### Calculated mean nearest-neighbour distance and band gap of films that contain niobium

This table gives calculated mean nearest-neighbour distance and band gap for 8 films that contain niobium. The method is r2SCAN+D3(BJ)-ATM, and the program is the unnamed code.

| crystal | crystal structure | film | mean nearest-neighbour distance (Å) | band gap (eV) |
|---|---|---|---|---|
| YNbO4(010) | C2/c | 5.5 Å | 1.9073 | 4.58 |
| NaNbO3(10-11) | – | 9 Å, O at the surface | 1.9521 | 4.30 |
| NbGaO4(010) | P2/c | 16.7 Å | 1.8942 | 3.36 |
| TaNbO5(010) | P2_1/m | 7.7 Å | 1.8571 | 2.96 |
| Sc2TaNbO8(010) | Cmmm | 10.4 Å | 1.9706 | 2.48 |
| Nb2Se3(010) | P2_1/m | 6.9 Å | 2.4826 | 0.00 |
| Ta5Nb(100) | P2/m | 11.3 Å | 2.7194 | 0.00 |
| Nb2AsP(010) | Imm2 | 11.9 Å | 2.5244 | 0.00 |

For the band gap, the mean is 3.54 eV over the 5 crystals that contain oxygen and 0.00 eV over all others. Crystals with a larger band gap mostly have a smaller mean nearest-neighbour distance. The tendency does not hold for YNbO4(010) and TaNbO5(010). The band gap of YNbO4(010) is larger (4.58 eV against 2.96 eV), but its mean nearest-neighbour distance is larger (1.9073 Å against 1.8571 Å).